Films with (110) faces and their calculated surface energy and mean nearest-neighbour distance

Calculations with EAM in LAMMPS 22 Jul 2025 yielded the surface energy and mean nearest-neighbour distance of 13 films with (110) faces, which are listed below.

```
crystal       crystal structure    film  surface energy (J/m²)  mean nearest-neighbour distance (Å)
AlCo(110)             CsCl type   3.9 Å                    3.0                                 2.44
Al2CoNi(110)             P4/mmm   6.1 Å                    2.5                                 2.43
WMo(110)              CsCl type   9.0 Å                    2.4                                 2.71
W(110)                      bcc  11.3 Å                    2.3                                 2.68
TaWMo(110)                 I4mm   4.5 Å                    2.2                                 2.70
V(110)                      bcc   6.4 Å                    2.1                                 2.58
NiCu2Pt(110)               Pmm2   6.3 Å                    2.1                                 2.50
Nb(110)                     bcc   4.6 Å                    2.0                                 2.66
Fe(110)                     bcc  11.9 Å                    1.7                                 2.47
Cu2AgPt(110)               Pmm2   6.6 Å                    1.6                                 2.56
Cu(110)                     fcc  11.3 Å                    1.4                                 2.52
CoAg(110)                P4/nmm   7.7 Å                    1.3                                 2.52
Ag(110)                     fcc  11.7 Å                    0.8                                 2.85
```

The highest surface energy in the table is that of AlCo(110), at 3.0 J/m², whereas Ag(110), at 0.8 J/m², has the lowest. In the present data, the mean nearest-neighbour distance gives no reliable indication of the surface energy. Averaged over the 3 crystals that contain silver, the surface energy is 1.2 J/m², and over the others 2.2 J/m².